The table lists 12 point defects in crystals that contain silicon with their defect formation energy and outward shift of the neighbours. All values were calculated with MACE-MPA-0 in MACE 0.3.16.

```
crystal	crystal structure	defect	defect formation energy (eV)	mean outward shift of neighbours (Å)
Si2Ge	C2/m	Ge-on-Si antisite (site 4 of 4), cell of 24 atoms	0.1	0.033
La2FeCoSi2	P-4m2	Si-on-Fe antisite, cell of 24 atoms	0.5	0.134
TiIrSi2	P2_1/m	Ti-on-Ir antisite, cell of 32 atoms	0.9	0.032
ScNi2Si2	I4/mmm	Ni-on-Si antisite, cell of 25 atoms	1.4	-0.001
WSiGe	I4mm	W-on-Ge antisite, cell of 27 atoms	1.5	0.002
Si5Ge3	R3m	Ge vacancy (site 2 of 3), cell of 31 atoms	2.4	-0.231
Si3C	P-4m2	C-on-Si antisite (next to 2 C), +1.2% biaxial strain in the (001) plane, cell of 32 atoms	2.5	-0.348
RuWSi	P-62m	W-on-Si antisite (3-fold site), cell of 27 atoms	2.6	0.087
NbSi2	P6_422	Nb-on-Si antisite, cell of 27 atoms	3.4	0.009
Zr2SiGeO8	I-4	O vacancy (next to 1 Ge), cell of 23 atoms	4.0	-0.303
TiSiC2	P6_3mc	Ti vacancy, cell of 31 atoms	5.5	0.117
MgSiO3	Pnma	Mg vacancy, cell of 39 atoms	7.1	0.066
```

No clear pattern connects the defect formation energy with the outward shift of the neighbours in this table. The Si-on-Fe antisite in La2FeCoSi2 has the largest outward shift of the neighbours in the table, 0.134 Å. The C-on-Si antisite in Si3C has the smallest, -0.348 Å. All defects here carry no charge. The energies assume that atoms are exchanged with the pure elements.